**Minimum direct gap and effective electron mass of crystals that contain zinc**

Below you will find 8 crystals that contain zinc, together with their minimum direct gap and effective electron mass. These numbers were calculated using VASP 6.6.1 and PBE. The crystal structures used here had already been relaxed with PBEsol, which is a different method. Only the mean atomic mass column was not calculated in this way: it is taken from the formula.

```
crystal     structure  minimum direct gap (eV)  electron mass (mₑ)  mean atomic mass (u)
Zn2CdHgTe4         Cm                      0.5               0.046                   119
SrZnNF         P4/nmm                      1.4               0.298                    47
ZnCdSn2O6          R3                      1.4               0.185                    51
MgZnIn4O8       F-43m                      1.7               0.216                    48
MgZnGa4O8       F-43m                      3.0               0.262                    35
ZnCd2F6          Immm                      3.3               0.379                    45
MgSc4ZnO8       F-43m                      3.6               0.574                    28
MgZnAl4O8       F-43m                      4.5               0.359                    23
```

Of the crystals in the table, MgZnAl4O8 has the largest minimum direct gap, at 4.5 eV, and Zn2CdHgTe4 has the smallest, at 0.5 eV. As a rule, crystals with a larger minimum direct gap have a lower mean atomic mass, though there are exceptions. Not every pair follows this. The mean atomic mass of MgZnIn4O8 (48 u) is higher than that of SrZnNF (47 u), even though MgZnIn4O8 has a larger minimum direct gap, 1.7 eV against 1.4 eV. Only one element differs along the series MgZnAl4O8 4.5 eV, MgZnGa4O8 3.0 eV, MgZnIn4O8 1.7 eV, each time taking the next element down the same group, and each step brings a fall in the minimum direct gap.